Calculated maximum zone-centre phonon frequency without LO shift, elastic constant C33, mean nearest-neighbour distance and Debye temperature for crystals of space group P-6m2

Using EAM in LAMMPS 22 Jul 2025, we computed the maximum zone-centre phonon frequency without LO shift, elastic constant C33, mean nearest-neighbour distance and Debye temperature of 12 crystals of space group P-6m2. The table summarizes these results.

```
crystal	max. phonon at Γ, no LO shift (cm⁻¹)	C33 (GPa)	mean nearest-neighbour distance (Å)	elastic Debye temperature (K)
AgAu2Pt	140.9	219.0	2.8170	182.48
NiAg3	213.6	169.2	2.7392	248.08
Fe2Pd	250.7	213.4	2.5957	306.83
CoNi4Pd5	252.1	244.7	2.6505	303.09
Fe3Pd	252.2	206.7	2.5700	305.57
Fe9Ni	262.9	218.1	2.5468	280.50
CoCu2Ag	263.6	194.4	2.5664	260.47
Co2CuAg	270.3	230.1	2.5595	312.43
Ni2Pd	282.4	227.8	2.5526	323.21
Fe2CoNi	294.9	286.7	2.5127	348.42
Co3Ag	296.2	257.6	2.5202	337.56
Co2NiCu	306.1	282.8	2.5021	405.79
```

The elastic constant C33 spans from 169.2 GPa for NiAg3 to 286.7 GPa for Fe2CoNi. In most cases, the crystals with a higher elastic constant C33 also have a higher Debye temperature. Compare AgAu2Pt with Fe3Pd. The elastic constant C33 is higher for AgAu2Pt (219.0 GPa against 206.7 GPa). The Debye temperature is lower for AgAu2Pt (182.48 K against 305.57 K). AgAu2Pt and Fe9Ni have nearly the same elastic constant C33, at 219.0 GPa and 218.1 GPa. Their Debye temperatures differ clearly, at 182.48 K and 280.50 K. Averaged over the 6 crystals that contain cobalt, the elastic constant C33 is 249.4 GPa. The other crystals give a mean of 209.0 GPa.